Calculations with SCAN in VASP gave the densities of states near the Fermi level of the 8 crystals of space group P-6m2 in this table. All crystal structures had first been relaxed with r2SCAN. The formula alone fixes the mean atomic mass, so it is not a result of the calculations.

| crystal | mean atomic mass (u) | DOS within 0.2 eV of the Fermi level (states/eV per atom) |
|---|---|---|
| Pt4GeSn | 161.9 | 0.52 |
| W4MoN5 | 90.1 | 0.51 |
| Zn3InAs2P | 70.3 | 0.40 |
| Cu7Rh | 68.5 | 0.38 |
| Al6CoPt | 52.0 | 0.34 |
| Al2CdSnO6 | 38.1 | 0.10 |
| Ga2CdSnO6 | 46.7 | 0.10 |
| In2CdSnO6 | 55.7 | 0.09 |

The density of states near the Fermi level ranges from 0.09 states/eV per atom for In2CdSnO6 to 0.52 states/eV per atom for Pt4GeSn. Where the density of states near the Fermi level is higher, the mean atomic mass tends to be higher as well. The tendency does not hold for Al2CdSnO6 against In2CdSnO6. With a density of states near the Fermi level of 0.10 states/eV per atom against 0.09 states/eV per atom, Al2CdSnO6 still has a mean atomic mass of 38.1 u, which is lower than the 55.7 u of In2CdSnO6. The mean density of states near the Fermi level is 0.10 states/eV per atom among the 3 crystals that contain cadmium and 0.43 states/eV per atom among the rest.